This table collects 12 crystals of two elements together with their elastic constant C33, transverse speed of sound, shear modulus and volume per atom. The values come from calculations with PBE, run in the unnamed plane-wave code.

| crystal | structure | C33 (GPa) | transverse speed of sound (km/s) | shear modulus (GPa) | volume per atom (Å³) |
|---|---|---|---|---|---|
| SiO2 | rutile | 691 | 6.9 | 199.4 | 8.0 |
| Al2O3 | R-3c | 453 | 6.1 | 145.7 | 8.8 |
| MoO3 | P6/mmm | 494 | 5.1 | 101.8 | 15.2 |
| NbO2 | P4_2/mnm | 346 | 4.1 | 99.1 | 12.0 |
| TaN | NiAs type | 634 | 3.8 | 214.2 | 10.7 |
| Rh2O3 | R-3c | 285 | 3.6 | 99.7 | 10.8 |
| ZnO | P6_3mc | 211 | 2.7 | 41.3 | 12.3 |
| TaW3 | R-3m | 421 | 2.6 | 123.5 | 16.5 |
| Ag2O | CdI2 type | 167 | 1.6 | 22.0 | 14.7 |
| CdTe | P3_221 | 64 | 1.6 | 15.4 | 32.2 |
| Ag2F | CdI2 type | 183 | 1.4 | 17.3 | 15.5 |
| MgPb | R-3m | 56 | 1.4 | 13.8 | 26.9 |

There is a tendency here: a higher elastic constant C33 usually goes along with a higher transverse speed of sound. TaN and Al2O3 go against this. With 634 GPa, TaN has the higher elastic constant C33 (for Al2O3 it is 453 GPa), but the transverse speed of sound of TaN, 3.8 km/s, is lower than that of Al2O3, 6.1 km/s. TaW3 and Rh2O3 are another exception: TaW3 has the higher elastic constant C33 (421 GPa against 285 GPa), yet its transverse speed of sound is lower than that of Rh2O3 (2.6 km/s against 3.6 km/s). Averaged over the 7 crystals that contain oxygen, the transverse speed of sound is 4.3 km/s. Over all the others, it is 2.2 km/s.